For 15 crystals of space group Imm2 that contain selenium, the volume per atom and density come from calculations with PET-OMAD-S in UPET. The table collects them. The mean atomic mass column is not computed. It is fixed by the chemical formula.

```
crystal      volume per atom (Å³)  density (g/cm³)  mean atomic mass (u)
Zn5TeSeS3                   21.44              4.9                 62.97
Sc2GeSe3S                   22.08              4.6                 61.64
Na2Sb2SeS3                  22.37              4.3                 58.08
Li2Bi2Se3S                  22.98              6.3                 87.60
Zn3TeSeS                    23.04              5.2                 72.46
Na2BiSbSeS3                 23.07              5.0                 68.98
Sn2SeS3                     23.69              4.8                 68.76
Sc2GeTe2Se2                 25.42              5.4                 82.24
Cd3Se2S                     26.95              5.4                 87.87
MgZn2Te2Se                  27.55              4.9                 81.54
InSbTe2Se                   28.38              6.7                114.15
Cd3TeSeS                    28.84              5.5                 95.98
Hg3TeSeS                    29.46              7.9                140.07
Cd3Te2Se                    32.10              5.8                111.90
Mg2PbTe2Se                  34.83              4.7                 98.33
```

At the top of the range in density is Hg3TeSeS, with 7.9 g/cm³. At the bottom is Na2Sb2SeS3, with 4.3 g/cm³. As a tendency, the density is higher in crystals whose mean atomic mass is higher. Mg2PbTe2Se and Zn3TeSeS go against this. Mg2PbTe2Se has a higher mean atomic mass (98.33 u against 72.46 u), yet its density is lower (4.7 g/cm³ against 5.2 g/cm³). The lower density of Mg2PbTe2Se comes from the room its atoms take up. Its volume per atom is 34.83 Å³, against 23.04 Å³ for Zn3TeSeS. This outweighs the higher atomic mass of Mg2PbTe2Se. The series Zn3TeSeS 5.2 g/cm³, Cd3TeSeS 5.5 g/cm³, Hg3TeSeS 7.9 g/cm³ replaces one element by the next one down its group. The density increases at every step.